The table lists the lattice parameter c, minimum optical phonon frequency and volume per atom of 11 crystals of the NiAs type, calculated with PBE in the unnamed code.

| crystal | c (Å) | min. optical phonon at Γ (cm⁻¹) | volume per atom (Å³) |
|---|---|---|---|
| MnSe | 6.169 | 83.26 | 19.14 |
| CuBi | 5.185 | 54.08 | 21.95 |
| PtBi | 5.566 | 66.09 | 23.66 |
| FeSe | 5.904 | 104.99 | 16.96 |
| CdSe | 6.697 | 51.86 | 23.94 |
| TiSb | 6.247 | 136.95 | 22.20 |
| NiS | 5.190 | 86.81 | 13.38 |
| SnPb | 7.222 | 48.86 | 33.20 |
| GaSn | 6.002 | 83.12 | 25.03 |
| HfN | 5.452 | 122.13 | 11.78 |
| GaN | 5.096 | -46.34 | 9.96 |

Volume per atom and lattice parameter c mostly rise together: a larger volume per atom usually means a larger lattice parameter c. One exception is PtBi compared with MnSe: a larger volume per atom (23.66 Å³ against 19.14 Å³), but a smaller lattice parameter c (5.566 Å against 6.169 Å). Likewise, CuBi has a larger volume per atom than FeSe (21.95 Å³ against 16.96 Å³), yet its lattice parameter c is smaller, at 5.185 Å against 5.904 Å. PtBi (23.66 Å³) and CdSe (23.94 Å³) hardly differ in volume per atom, but their lattice parameter c is 5.566 Å and 6.697 Å. In this table a negative frequency denotes an imaginary mode. Its presence means the structure is unstable as given.